This table gives the density, elastic constant C13 and bulk modulus of 8 crystals of four elements, as obtained from SevenNet-l3i5 calculations carried out in SevenNet 0.13.0.

```
crystal               density (g/cm³)  C13 (GPa)  bulk modulus (GPa)
Hf2NbMoN4 (I-4m2)              11.021        165               281.2
AgBiTeO (P4/nmm)                8.774         49                67.3
Ti2Nb3VN6 (P3m1)                6.924        233               266.3
Zn4Te2SeS (P4/mmm)              6.103         42                57.4
GaInCu2O5 (P6_3/mmc)            6.011        122               141.3
Ti3NbCN3 (P4mm)                 5.947        169               294.0
TiAlGa2O6 (R3)                  5.172        132               206.5
AlInSbP (P-4m2)                 4.337         39                50.5
```

In most cases, a higher bulk modulus goes together with a higher elastic constant C13. Hf2NbMoN4 is an exception to this trend: its bulk modulus is higher than that of Ti2Nb3VN6 (281.2 GPa against 266.3 GPa), yet its elastic constant C13 is lower (165 GPa against 233 GPa). The 3 crystals that contain niobium have a mean bulk modulus of 280.5 GPa, compared with 104.6 GPa for the remaining crystals.